### Computed mean nearest-neighbour distance, elastic constant C12 and Debye temperature of crystals of space group P-43m

Here are the mean nearest-neighbour distance, elastic constant C12 and Debye temperature for 18 crystals of space group P-43m. All values were calculated with SevenNet-0, using SevenNet 0.13.0.

| crystal | mean nearest-neighbour distance (Å) | C12 (GPa) | elastic Debye temperature (K) |
|---|---|---|---|
| BeCu3Te4 | 2.4833 | 58 | 87.2 |
| Hg4Se3S | 2.6546 | 39 | 112.8 |
| ZnCd3Te4 | 2.7649 | 31 | 143.1 |
| GaIn3Sb4 | 2.7826 | 30 | 156.3 |
| Ge3Sn5 | 2.7283 | 34 | 156.6 |
| ZnCd3Se4 | 2.5768 | 41 | 176.2 |
| Ga4Sb3P | 2.5348 | 37 | 196.1 |
| GaIn3As4 | 2.5822 | 35 | 213.7 |
| ZnCd3S4 | 2.4552 | 49 | 228.3 |
| Zn4Se3S | 2.4252 | 52 | 260.9 |
| Be4Te3O | 1.9878 | 53 | 263.0 |
| Mg4Se3S | 2.5294 | 41 | 278.8 |
| GaIn3P4 | 2.4780 | 43 | 282.1 |
| Ga4As3P | 2.4365 | 49 | 286.2 |
| BeCu3S4 | 2.1759 | 89 | 296.9 |
| Zn3CdO4 | 2.0420 | 111 | 331.1 |
| Ga4PN3 | 2.0621 | 69 | 387.6 |
| Ge3C5 | 1.7564 | 214 | 717.7 |

The Debye temperature ranges from 87.2 K for BeCu3Te4 to 717.7 K for Ge3C5. On the whole, the Debye temperature tends to be lower where the mean nearest-neighbour distance is larger.

Ge3Sn5 and BeCu3Te4 go against this. The mean nearest-neighbour distance of Ge3Sn5 is larger (2.7283 Å against 2.4833 Å), but its Debye temperature is higher than that of BeCu3Te4 (156.6 K against 87.2 K). In the series GaIn3P4 282.1 K, GaIn3As4 213.7 K, GaIn3Sb4 156.3 K, only one element changes, moving down a group of the periodic table, and the Debye temperature falls at every step.